# Calculated values of density, longitudinal speed of sound and maximum zone-centre phonon frequency without LO shift for crystals of space group P4/mmm

For 10 crystals of space group P4/mmm, the density, longitudinal speed of sound and maximum zone-centre phonon frequency without LO shift were calculated with r2SCAN using the unnamed code. The results are given in the table below.

| crystal | density (g/cm³) | longitudinal speed of sound (km/s) | max. phonon at Γ, no LO shift (cm⁻¹) |
|---|---|---|---|
| Cu2AgRh | 10.46 | 4.68 | 238.1 |
| ZrHfSiC | 8.00 | 6.00 | 468.3 |
| Al2NiRu | 7.05 | 7.00 | 392.1 |
| Al4GaCo5 | 6.94 | 7.33 | 427.5 |
| TiNbCN | 6.65 | 9.24 | 596.9 |
| ZrVC2 | 6.22 | 8.92 | 728.8 |
| Al6CuW | 5.72 | 5.38 | 370.5 |
| Na2TaNbO6 | 5.62 | 8.03 | 895.8 |
| TiAl6W | 5.40 | 7.18 | 382.7 |
| BaSrPCl | 3.81 | 4.34 | 194.8 |

On the whole, the longitudinal speed of sound and the maximum zone-centre phonon frequency without LO shift rose together: crystals whose longitudinal speed of sound was higher mostly also had a higher maximum zone-centre phonon frequency without LO shift. Compared with Na2TaNbO6, TiNbCN had a higher longitudinal speed of sound (9.24 km/s against 8.03 km/s) but a lower maximum zone-centre phonon frequency without LO shift (596.9 cm⁻¹ against 895.8 cm⁻¹), contrary to the trend. Another exception concerned TiAl6W and ZrHfSiC. The longitudinal speed of sound of TiAl6W, 7.18 km/s, was higher than the 6.00 km/s of ZrHfSiC, whereas its maximum zone-centre phonon frequency without LO shift, 382.7 cm⁻¹, was lower than the 468.3 cm⁻¹ found for ZrHfSiC. The mean longitudinal speed of sound was 8.05 km/s among the 3 crystals that contain carbon and 6.28 km/s among those that did not. Not all of the crystals considered here are known to be accessible in practice, since some exist only on paper, and calculations of this kind do not settle the question.